Table of density, volume per atom and band gap for crystals of space group P3m1 that contain hydrogen

The following table gathers 7 crystals of space group P3m1 that contain hydrogen, together with their density, volume per atom and band gap as calculated at the r2SCAN level in VASP.

| crystal | density (g/cm³) | volume per atom (Å³) | band gap (eV) |
|---|---|---|---|
| ZnAg2SiH8 | 3.1 | 14.17 | 0.000 |
| BaGaGeH | 5.5 | 21.27 | 0.552 |
| CaGaGeH | 4.4 | 17.49 | 0.725 |
| ZnAg2SnH8 | 3.8 | 14.85 | 0.000 |
| CaAlSiH | 2.3 | 17.45 | 0.666 |
| SrGaGeH | 5.0 | 19.22 | 0.842 |
| ZnAg2GeH8 | 3.5 | 14.31 | 0.000 |

Consider the series CaGaGeH 0.725 eV, SrGaGeH 0.842 eV, BaGaGeH 0.552 eV, in which a single element is replaced by the next one down its group. The band gap goes up at some steps and down at others. As a rule, though not without exceptions, the crystals whose band gap is larger are also those whose volume per atom is larger.

Contrary to this tendency, CaGaGeH has a larger band gap than BaGaGeH (0.725 eV against 0.552 eV), while its volume per atom is smaller (17.49 Å³ against 21.27 Å³). A mean band gap of 0.000 eV is found for the 3 crystals that contain zinc, against 0.696 eV for all the others.